### Calculated gap between filled and empty levels and defect formation energy of sulfur vacancies

For 11 sulfur vacancies, I calculated the gap between filled and empty levels and defect formation energy with PBEsol as implemented in Quantum ESPRESSO. The results are collected in the following table.

| crystal | crystal structure | defect | gap between filled and empty levels (eV) | defect formation energy (eV) |
|---|---|---|---|---|
| ZnS | R3m | S vacancy (site 5 of 5), cell of 29 atoms | 2.04 | 3.7 |
| CdZnS2 | R3m | S vacancy (next to 3 Cd and 1 Zn), cell of 27 atoms | 1.89 | 1.9 |
| Zn5CdS6 | P3m1 | S vacancy (site 6 of 6), cell of 35 atoms | 1.58 | 3.8 |
| Cd2SeS | P-4m2 | S vacancy, cell of 31 atoms | 1.43 | 2.7 |
| Li3BS3 | Pnma | S vacancy (site 2 of 2), cell of 27 atoms | 1.37 | 3.9 |
| Zn6CdHgS8 | P3m1 | S vacancy (site 4 of 8), cell of 47 atoms | 0.84 | 3.8 |
| CaSO4 | P6_222 | S vacancy, cell of 35 atoms | 0.64 | 9.3 |
| In2CS | R3m | S vacancy, cell of 27 atoms | 0.31 | 2.4 |
| Pb5SeS4 | R-3m | S vacancy (site 1 of 2), cell of 29 atoms | 0.18 | 2.1 |
| Zr2HfS6 | – | S vacancy (next to 1 Hf and 2 Zr), sheet, cell of 26 atoms | 0.00 | 3.1 |
| Pb2SeS | P4/mmm | S vacancy, cell of 31 atoms | 0.00 | 2.1 |

The defect formation energy ranges from 1.9 eV for the S vacancy in CdZnS2 to 9.3 eV for the S vacancy in CaSO4. For these crystals, knowing the gap between filled and empty levels says little about the defect formation energy.

Defect energies refer to neutral defects, with atoms exchanged with the pure elements.